Here I collect 9 films with (11-20) faces together with their surface energy, work function and mean nearest-neighbour distance. All values come from my own r2SCAN calculations in VASP.

```
crystal        crystal structure    film  surface energy (J/m²)  work function (eV)  mean nearest-neighbour distance (Å)
MoB2(11-20)               P6/mmm   6.0 Å                   2.17                5.32                                1.931
NbAlN2(11-20)               R-3m   8.7 Å                   2.73                3.36                                1.992
HfB2(11-20)               P6/mmm  10.9 Å                   3.81                4.47                                2.015
HfNbC2(11-20)              P-6m2   4.8 Å                   3.46                3.61                                2.113
Ca2N(11-20)                 R-3m   3.6 Å                   0.70                2.02                                2.200
NiAg(11-20)              WC type   8.1 Å                   1.09                4.17                                2.481
In3Pd2(11-20)              P-3m1   9.1 Å                   0.92                4.40                                2.733
Ag(11-20)                   R-3m   4.3 Å                   1.08                4.29                                2.812
BaSn5(11-20)              P6/mmm   5.3 Å                   0.35                3.46                                3.086
```

Of the crystals in the table, BaSn5(11-20) has the largest mean nearest-neighbour distance (3.086 Å) and MoB2(11-20) the smallest (1.931 Å). If I compare two crystals from the table, the one with the higher surface energy more often than not has the smaller mean nearest-neighbour distance. Not every pair fits. For HfB2(11-20) and MoB2(11-20) the surface energy is 3.81 J/m² and 2.17 J/m², the mean nearest-neighbour distance 2.015 Å and 1.931 Å, so HfB2(11-20) has the larger mean nearest-neighbour distance in spite of its higher surface energy. Here is another case that does not fit. Compared with Ca2N(11-20), Ag(11-20) has the higher surface energy, 1.08 J/m² against 0.70 J/m², and still its mean nearest-neighbour distance is larger: 2.812 Å as opposed to 2.200 Å.